Crystals that contain bismuth: calculated Young's modulus, Debye temperature and band gap

The values in the table below are the Young's modulus, Debye temperature and band gap of 10 crystals that contain bismuth, calculated with LDA using VASP.

\begin{tabular}{lrrrr}
\hline
crystal & structure & Young's modulus (GPa) & elastic Debye temperature (K) & band gap (eV) \\
\hline
K2SnBi2S6 & P-31m & 46.7 & 221.3 & 1.00 \\
LiHf2BiO6 & Fm-3m & 226.1 & 451.4 & 1.01 \\
Ba2AgAuBi2 & P-6m2 & 66.4 & 180.6 & 0.00 \\
BiPS4 & I-4 & 26.5 & 173.5 & 0.81 \\
AgBiF4 & R-3m & 67.8 & 250.5 & 2.12 \\
SnPbBi2O6 & R3 & 45.3 & 180.0 & 2.04 \\
LiBiF4 & R-3m & 56.2 & 260.4 & 4.16 \\
Cs2NaBiF6 & Fm-3m & 57.8 & 252.0 & 4.87 \\
Ba6Na2BiSbO12 & R-3 & 115.8 & 345.4 & 2.22 \\
ScAlBi2O6 & R3 & 176.4 & 420.9 & 2.91 \\
\hline
\end{tabular}

Of all the crystals in the table, LiHf2BiO6 has the highest Young's modulus, at 226.1 GPa, while BiPS4 has the lowest, at 26.5 GPa. The Debye temperature follows the Young's modulus fairly well, in the sense that crystals whose Young's modulus is higher mostly have a higher Debye temperature too. Ba2AgAuBi2 and LiBiF4 go against the trend. With a Young's modulus of 66.4 GPa, Ba2AgAuBi2 lies above LiBiF4 at 56.2 GPa, while its Debye temperature is lower, at 180.6 K against 260.4 K.

The band gaps from LDA tend to be smaller than measured band gaps.